# Electron affinity and surface energy of films with (11-20) faces that contain phosphorus

The table below lists the electron affinity and surface energy of 12 films with (11-20) faces that contain phosphorus, all calculated with PBEsol in ABINIT.

```
crystal,crystal structure,film,electron affinity (eV),surface energy (J/m²)
Al2AsP(11-20),R3m,5.9 Å,5.20,0.94
GaInP2(11-20),R3m,6.0 Å,4.86,0.77
AlBP2(11-20),R3m,8.8 Å,4.72,0.80
Al2GaP3(11-20),P3m1,9.7 Å,4.71,0.96
AlGaSbP(11-20),P3m1,6.1 Å,4.68,0.56
AlP(11-20),wurtzite,5.8 Å,4.56,0.97
Ga5As2P3(11-20),R3m,7.8 Å,4.17,0.77
Ga5As3P2(11-20),R3m,7.9 Å,4.13,0.73
GaP(11-20),wurtzite,7.7 Å,3.89,0.78
RbTiPBr2(11-20),P-6m2,4.2 Å,2.91,0.21
Li4PCl(11-20),R-3m,8.4 Å,2.63,0.42
K4HgP2(11-20),R-3m,5.6 Å,1.52,0.25
```

For surface energy, the extremes are AlP(11-20) (0.97 J/m²), with the highest value, and RbTiPBr2(11-20) (0.21 J/m²), with the lowest value. On the whole, surface energy and electron affinity go together here: where the surface energy is higher, the electron affinity is usually larger too. Exceptions exist. Take AlP(11-20): its surface energy, 0.97 J/m², is higher than that of GaInP2(11-20), 0.77 J/m². Yet its electron affinity, 4.56 eV, is smaller than that of GaInP2(11-20), 4.86 eV. On average, the surface energy is 0.85 J/m² for the 5 crystals that contain aluminium, and 0.56 J/m² for the others.